### Data on crystals that contain sulfur: band gaps

The table lists the band gaps of 11 crystals that contain sulfur, calculated with PBEsol+D3(BJ) in VASP 6.6.1. Geometries were taken from a prior relaxation with PBE+D3(BJ). Mean atomic masses come from the formulas, not from the calculations.

```
crystal           band gap (eV)  mean atomic mass (u)
BiSCl (Pnma)                1.7                    92
SnS2 (CdI2 type)            1.1                    61
AlInS3 (Cm)                 1.0                    48
As4Se3S3 (Cm)               0.7                    63
In2SeS (P-3m1)              0.5                    85
In2SeS (P-6m2)              0.4                    85
Sb2TeSeS (P2/m)             0.3                    96
Ga4TeSeS2 (P3m1)            0.2                    69
GaAuS2 (R3m)                0.0                    83
Ga4Se3S3 (P2/m)             0.0                    61
GaIn2S4 (P3m1)              0.0                    61
```

Within this table, the band gap does not follow the mean atomic mass in any clear way. Of the crystals, 4 contain gallium. Their mean band gap is 0.1 eV, compared with 0.8 eV for the remainder.